The table below lists gap between filled and empty levels and maximum atomic spin moment for 7 point defects in crystals that contain zirconium. All values were calculated at the vdW-DF-C09 level with SIESTA 5.4.2. Geometry relaxation had been carried out with r2SCAN and was not repeated here.

```json
[
  {"crystal": "ZrHfSi2O8", "crystal structure": "Cm", "defect": "25% V", "gap between filled and empty levels (eV)": 0.428, "max. spin moment of an atom (μB)": 0.920},
  {"crystal": "Ba2ZrPbO6", "crystal structure": "I4/m", "defect": "8.33% N", "gap between filled and empty levels (eV)": 0.000, "max. spin moment of an atom (μB)": 0.708},
  {"crystal": "Zr2HfTiO8", "crystal structure": "Cmmm", "defect": "P-doped, cell of 24 atoms", "gap between filled and empty levels (eV)": 0.329, "max. spin moment of an atom (μB)": 0.583},
  {"crystal": "Sr2ZrTiO6", "crystal structure": "I4/m", "defect": "N-doped, cell of 30 atoms", "gap between filled and empty levels (eV)": 0.000, "max. spin moment of an atom (μB)": 0.590},
  {"crystal": "Zr3TiO8", "crystal structure": "P-43m", "defect": "Bi-doped, cell of 48 atoms", "gap between filled and empty levels (eV)": 0.255, "max. spin moment of an atom (μB)": 0.188},
  {"crystal": "ZrHfO4", "crystal structure": "P-4m2", "defect": "Zr vacancy, cell of 47 atoms", "gap between filled and empty levels (eV)": 0.117, "max. spin moment of an atom (μB)": 0.665},
  {"crystal": "ZrHf3O8", "crystal structure": "Amm2", "defect": "Nb-doped, cell of 24 atoms", "gap between filled and empty levels (eV)": 0.000, "max. spin moment of an atom (μB)": 0.757}
]
```

At the upper end of the maximum atomic spin moment range is ZrHfSi2O8 with 25% V with 0.920 μB. At the lower end is Bi-doped Zr3TiO8 with 0.188 μB. No clear dependence of the gap between filled and empty levels on the maximum atomic spin moment can be read from the table.